Crystals of two elements: calculated degree of spin polarisation near the Fermi level, volume per atom and density

Using WC within Quantum ESPRESSO 7.5, we calculated the degree of spin polarisation near the Fermi level, volume per atom and density of 8 crystals of two elements. The results are collected in the table.

```
crystal	structure	degree of spin polarisation (%)	volume per atom (Å³)	density (g/cm³)
HfV	WC type	54	18.0	10.603
AlNi3	Cu3Au type	39	10.9	7.718
FeN	rock salt	53	7.9	7.317
AlFe3	Cu3Au type	28	11.7	6.893
CoO	P4_2/mmc	64	9.2	6.744
FeO	rock salt	99	9.6	6.221
VSe	rock salt	84	17.8	6.075
MnAl	CsCl type	82	12.4	5.483
```

The highest degree of spin polarisation near the Fermi level in the table, 99 %, belongs to FeO, and the lowest, 28 %, to AlFe3. A higher density is, for the most part, accompanied by a lower degree of spin polarisation near the Fermi level. One departure from the trend concerns HfV and AlFe3: the density of HfV is higher (10.603 g/cm³ versus 6.893 g/cm³), yet its degree of spin polarisation near the Fermi level (54 %) is higher than that of AlFe3 (28 %). Similarly, FeO and MnAl depart from the trend: although the density of FeO is higher (6.221 g/cm³ compared with 5.483 g/cm³), its degree of spin polarisation near the Fermi level is higher (99 % versus 82 %). Crystals that contain aluminium, 3 in number, show a mean degree of spin polarisation near the Fermi level of 50 %, whereas the others show a mean of 71 %.